Density, band gap and mean nearest-neighbour distance: values for crystals that contain bromine

The following entries cover 8 crystals that contain bromine. Their density, band gap and mean nearest-neighbour distance are calculated values, obtained with AM05 in Quantum ESPRESSO.

```
crystal           structure  density (g/cm³)  band gap (eV)  mean nearest-neighbour distance (Å)
Ag2IBr               P4/mmm             6.92          0.295                               2.9093
CsGeBr3    cubic perovskite             4.40          0.481                               2.9886
AgBr              rock salt             6.70          0.541                               2.8554
CsPbBr3    cubic perovskite             4.59          1.642                               3.2180
Ca2AuBrO2              R-3m             5.46          2.894                               2.2743
CsRbBr2              P4/mmm             4.07          4.084                               3.6862
CsBr              CsCl type             4.34          4.380                               3.7541
CsCaBr3    cubic perovskite             3.68          4.479                               3.0927
```

On the whole, the band gap is smaller where the density is higher. One exception is Ca2AuBrO2: its density of 5.46 g/cm³ is higher than the 4.40 g/cm³ of CsGeBr3, but its band gap, 2.894 eV, is larger than that of CsGeBr3, 0.481 eV. Band gaps from AM05 tend to fall below the measured ones.